Below are the formation energy and minimum direct gap of 8 crystals of space group R-3c. We calculated them with PBE, using ABINIT. The mean atomic mass is not a calculated result. It follows directly from the formula.

```
crystal  formation energy (eV/atom)  mean atomic mass (u)  minimum direct gap (eV)
LaAlO3                      -3.2784                 42.78                    4.103
YAlO3                       -3.2612                 32.78                    5.096
Al2O3                       -2.9813                 20.39                    5.899
ScInO3                      -2.3793                 41.55                    1.911
AlInO3                      -2.1483                 37.96                    2.013
MgCO3                       -2.0405                 16.86                    5.700
AlBiO3                      -2.0129                 56.79                    2.706
Al2S3                       -1.0398                 30.03                    2.732
```

Compare the mean atomic mass with the minimum direct gap. In most cases the crystal whose mean atomic mass is higher has the smaller minimum direct gap. Compare LaAlO3 and AlInO3. LaAlO3 has the higher mean atomic mass, 42.78 u against 37.96 u. But its minimum direct gap, 4.103 eV, is larger than the 2.013 eV of AlInO3.

Another counter-example is AlBiO3 compared with ScInO3. The higher mean atomic mass belongs to AlBiO3, with 56.79 u against 41.55 u. Even so, AlBiO3 has a minimum direct gap of 2.706 eV, which is larger than the 1.911 eV of ScInO3. The largest minimum direct gap belongs to Al2O3, with 5.899 eV. The smallest minimum direct gap belongs to ScInO3, with 1.911 eV.